**Computed mean nearest-neighbour distance, formation energy and density for a set of crystals of space group P4mm that contain molybdenum**

This table contains calculated mean nearest-neighbour distance, formation energy and density for 8 crystals of space group P4mm that contain molybdenum. Method: PBEsol. Code: GPAW.

| crystal | mean nearest-neighbour distance (Å) | formation energy (eV/atom) | density (g/cm³) |
|---|---|---|---|
| W3MoSe12 | 2.34 | 0.218 | 5.124 |
| CuPtRuMo9 | 2.73 | 0.101 | 11.463 |
| IrWMoO9 | 1.88 | −1.529 | 6.356 |
| TiCuPtMo9 | 2.70 | 0.110 | 10.746 |
| W3MoS12 | 2.21 | −0.058 | 3.708 |
| Cr3MoO12 | 1.69 | −1.568 | 3.331 |
| W3MoO12 | 1.81 | −2.130 | 6.266 |
| CoCuPtMo9 | 2.70 | 0.090 | 11.298 |

Crystals with a larger mean nearest-neighbour distance tend to have a higher density. Counter to this, W3MoSe12 combines a larger mean nearest-neighbour distance than IrWMoO9 (2.34 Å against 1.88 Å) with a lower density (5.124 g/cm³ against 6.356 g/cm³). The tendency also fails for W3MoS12 relative to W3MoO12. With a larger mean nearest-neighbour distance (2.21 Å against 1.81 Å), W3MoS12 has a density of 3.708 g/cm³, which is lower than the 6.266 g/cm³ of W3MoO12. Crystals that contain copper (3 in the table) average 11.169 g/cm³ in density, against 4.957 g/cm³ for the others. The density is highest for CuPtRuMo9 and lowest for Cr3MoO12, at 11.463 g/cm³ and 3.331 g/cm³ respectively.